# Computed Poisson's ratio, elastic constant C12, transverse speed of sound and volume per atom across crystals that contain calcium

For 17 crystals that contain calcium, Poisson's ratio, elastic constant C12, transverse speed of sound and volume per atom were computed with VASP 6.6.1 at the r2SCAN level and are collected below.

| crystal | structure | Poisson's ratio | C12 (GPa) | transverse speed of sound (km/s) | volume per atom (Å³) |
|---|---|---|---|---|---|
| CaIn3 | Cu3Au type | 0.2680 | 29 | 1.9 | 25.79 |
| Ca2InAgSe4 | I-42m | 0.4266 | 39 | 1.2 | 31.75 |
| Ca3GeN | Pm-3m | 0.2236 | 37 | 3.6 | 22.15 |
| Ca3SnO | Pm-3m | 0.1686 | 30 | 3.7 | 22.52 |
| CaPt2 | cubic Laves | 0.3130 | 115 | 2.2 | 18.73 |
| CaSnO3 | cubic perovskite | 0.2656 | 88 | 4.3 | 12.99 |
| Ca6SiBiN2 | Fm-3m | 0.1935 | 30 | 3.6 | 22.71 |
| CaAs2O6 | P-31m | 0.2657 | 127 | 4.0 | 11.55 |
| CaPd2 | cubic Laves | 0.3305 | 85 | 2.3 | 18.88 |
| CaGe2 | R-3m | 0.2198 | 33 | 3.0 | 23.45 |
| CaCd3 | Cu3Au type | 0.3221 | 36 | 1.6 | 24.56 |
| K5Ca2P3 | I4/mmm | 0.2341 | 16 | 2.9 | 31.18 |
| BaCaZr2O6 | P4/mmm | 0.2779 | 86 | 4.0 | 14.39 |
| CaMgGe | half-Heusler | 0.2188 | 16 | 3.2 | 25.74 |
| CaNb2O6 | Fm-3m | 0.2846 | 81 | 4.9 | 13.92 |
| CaCdO2 | P4/mmm | 0.2738 | 90 | 3.5 | 13.49 |
| Ca3SiN | Pm-3m | 0.2239 | 37 | 4.1 | 22.03 |

A larger volume per atom mostly goes with a lower transverse speed of sound, though not in every case. Compared with CaPt2, Ca6SiBiN2 has a larger volume per atom (22.71 Å³ versus 18.73 Å³) and yet a higher transverse speed of sound (3.6 km/s versus 2.2 km/s). An additional deviation involves Ca3SiN and CaCdO2. Despite a larger volume per atom of 22.03 Å³ against 13.49 Å³ for CaCdO2, Ca3SiN has a transverse speed of sound of 4.1 km/s, which is higher than the value of 3.5 km/s for CaCdO2. The highest transverse speed of sound in the table belongs to CaNb2O6 (4.9 km/s), the lowest to Ca2InAgSe4 (1.2 km/s).